# Crystals of two elements: formation energy, volume per atom, density of states near the Fermi level and density

This section reports formation energy, volume per atom, density of states near the Fermi level and density of 12 crystals of two elements, computed with revTPSS in VASP.

| crystal | formation energy (eV/atom) | volume per atom (Å³) | DOS within 0.2 eV of the Fermi level (states/eV per atom) | density (g/cm³) |
|---|---|---|---|---|
| TaN (WC type) | -1.2084 | 10.79 | 0.03 | 15.008 |
| InSn (C2/m) | -0.0622 | 25.85 | 0.47 | 7.502 |
| NbMo (CsCl type) | -0.1328 | 16.47 | 0.59 | 9.521 |
| SiGe (NiAs type) | 0.2657 | 17.57 | 0.37 | 4.760 |
| Si5C (P3m1) | 0.2404 | 16.60 | 0.12 | 2.542 |
| PtSi (CsCl type) | -0.3170 | 14.08 | 0.31 | 13.157 |
| Cu3Pt (I4/mmm) | -0.1146 | 12.33 | 0.33 | 12.982 |
| W2C (P-31m) | -0.0746 | 12.32 | 0.56 | 17.065 |
| Ti3Pd2 (I4/mmm) | -0.3950 | 15.64 | 1.14 | 7.569 |
| CuSe (zinc blende) | 0.0088 | 20.06 | 0.79 | 5.898 |
| AgSn (NiAs type) | -0.0048 | 22.37 | 0.36 | 8.409 |
| V3Pd2 (I4/mmm) | -0.2082 | 13.69 | 0.91 | 8.868 |

Crystals with a higher formation energy tend to have a lower density, though not in every case. The tendency does not hold for W2C compared with Ti3Pd2. With a higher formation energy (-0.0746 eV/atom, against -0.3950 eV/atom for Ti3Pd2), W2C has a higher density, 17.065 g/cm³ against 7.569 g/cm³. Of the crystals listed, SiGe has the highest formation energy, at 0.2657 eV/atom, and TaN the lowest, at -1.2084 eV/atom.